Band gap and volume per atom, calculated for crystals that contain bromine

The table gives band gap and volume per atom for 9 crystals that contain bromine, calculated with PBE+D3(BJ) in Quantum ESPRESSO.

```
crystal            structure  band gap (eV)  volume per atom (Å³)
CsBr               CsCl type            4.5                  39.8
SnBiBr                  P3m1            0.0                  33.3
CdBr2                  P-4m2            2.4                  33.3
LaBr2               P6_3/mmc            0.0                  32.8
RbGeBr3     cubic perovskite            0.4                  32.8
LaBr3                 P6_3/m            3.3                  30.6
NaSbBr2Cl2                Pm            1.8                  29.6
LiAsBr4                 R-3m            0.0                  24.0
In2BrClO2               Pmm2            2.1                  20.6
```

Band gap and volume per atom show no clear relation in this table.